**Computed electron affinity, ionisation energy and band gap of films with (001) faces**

Here we have 17 films with (001) faces. Their electron affinity, ionisation energy and band gap were computed with PBE, using CP2K. The structures used here had already been relaxed with PBEsol.

| crystal | crystal structure | film | electron affinity (eV) | ionisation energy (eV) | band gap (eV) |
|---|---|---|---|---|---|
| RbCl(001) | rock salt | 13.1 Å | 1.1 | 5.97 | 4.82 |
| LaScO3(001) | Pnma | 8.5 Å | 2.0 | 5.62 | 3.62 |
| TaAlO4(001) | C2/m | 6.2 Å | 2.4 | 6.81 | 4.42 |
| Ca2VN3(001) | C2/c | 17.2 Å | 3.0 | 4.53 | 1.58 |
| ScInO3(001) | C2/m | 19.7 Å | 3.6 | 6.46 | 2.83 |
| ZrGeO4(001) | I4_1/a | 5.3 Å | 3.7 | 7.38 | 3.68 |
| SiO2(001) | rutile | 5.4 Å | 3.7 | 8.01 | 4.26 |
| TiO2(001) | Pnma | 18.1 Å | 3.9 | 6.59 | 2.70 |
| HfTiO4(001) | C2/m | 14.5 Å | 3.9 | 6.84 | 2.93 |
| Si(001) | diamond | 21.7 Å, H-capped | 3.9 | 4.80 | 0.85 |
| PbI2(001) | rutile | 7.1 Å | 4.1 | 5.69 | 1.64 |
| MoPbO4(001) | I4_1/a | 6.0 Å | 4.1 | 7.10 | 3.00 |
| ZrTiO4(001) | I4_1/a | 5.2 Å | 4.2 | 7.39 | 3.24 |
| HfSe2(001) | P2_1/c | 12.9 Å | 4.4 | 5.33 | 0.98 |
| Hf2SO3(001) | – | 10 Å, S at the surface | 4.4 | 7.15 | 2.72 |
| PdSeS(001) | P2_1/c | 5.8 Å | 4.6 | 5.19 | 0.57 |
| SiGeO4(001) | P-42_1m | 11.1 Å | 5.4 | 6.35 | 0.93 |

There is a clear tendency in the table for a larger electron affinity to come with a smaller band gap. The tendency does not hold for ZrTiO4(001) compared with Ca2VN3(001). Although the electron affinity of ZrTiO4(001) is larger, at 4.2 eV against 3.0 eV, its band gap of 3.24 eV is larger than the 1.58 eV of Ca2VN3(001). The same thing happens with Hf2SO3(001) and Si(001). Here Hf2SO3(001) has the larger electron affinity, 4.4 eV against 3.9 eV, yet its band gap is larger: 2.72 eV for Hf2SO3(001) and 0.85 eV for Si(001).